### Calculated minimum direct gaps of crystals of space group P-4

Calculations with PBE in GPAW 26.7.0 gave the minimum direct gaps shown here. The table contains 7 crystals of space group P-4. The crystal structures had been relaxed with PBEsol before these calculations. The mean atomic mass follows directly from the formula of each crystal.

| crystal | minimum direct gap (eV) | mean atomic mass (u) |
|---|---|---|
| AlGa3In4N8 | 0.7 | 50 |
| Si3SnO8 | 4.0 | 28 |
| TaNb2VO10 | 2.1 | 41 |
| TiSi3O8 | 4.5 | 22 |
| TaNb2BiO10 | 1.0 | 53 |
| Si3GeO8 | 5.2 | 24 |
| Mg5Cd3S8 | 2.5 | 45 |

Among these crystals, the minimum direct gap is largest for Si3GeO8 (5.2 eV). It is smallest for AlGa3In4N8 (0.7 eV). The mean atomic mass and the minimum direct gap tend to move in opposite directions. Where the mean atomic mass is higher, the minimum direct gap is mostly smaller. Against the trend, the minimum direct gap of TaNb2BiO10 is larger than that of AlGa3In4N8, at 1.0 eV against 0.7 eV. This holds although the mean atomic mass of TaNb2BiO10 is higher, at 53 u against 50 u. For the 3 crystals that contain silicon, the minimum direct gap averages 4.6 eV. For all others it averages 1.6 eV.